What follows are 11 crystals of two elements with their mean nearest-neighbour distance and entropy at 298 K. Every value comes from our own PET-OMAD-S calculations in UPET.

| crystal | mean nearest-neighbour distance (Å) | entropy at 298 K (J/(K·mol of atoms)) |
|---|---|---|
| BaSr (CsCl type) | 4.1575 | 59 |
| LuIn3 (Cu3Au type) | 3.2025 | 49 |
| PbCl2 (Pnma) | 2.8531 | 45 |
| Ag3Pt (Cu3Au type) | 2.8322 | 40 |
| Na2S (antifluorite) | 2.8177 | 33 |
| Ag3Rh (Cu3Au type) | 2.8165 | 39 |
| TaMo (Cmmm) | 2.7419 | 33 |
| Al2Ru (Fddd) | 2.5650 | 22 |
| Ag2F (CdI2 type) | 2.4511 | 39 |
| MoB (I4_1/amd) | 2.0827 | 18 |
| Ga2O3 (R-3c) | 1.9315 | 17 |

Where the mean nearest-neighbour distance is larger, the entropy at 298 K is usually higher too. Take Na2S (mean nearest-neighbour distance 2.8177 Å, entropy at 298 K 33 J/(K·mol of atoms)) and Ag2F (mean nearest-neighbour distance 2.4511 Å, entropy at 298 K 39 J/(K·mol of atoms)). The first has the larger mean nearest-neighbour distance, but its entropy at 298 K is lower, which goes against the trend. The largest mean nearest-neighbour distance belongs to BaSr, with 4.1575 Å, and the smallest mean nearest-neighbour distance to Ga2O3, with 1.9315 Å.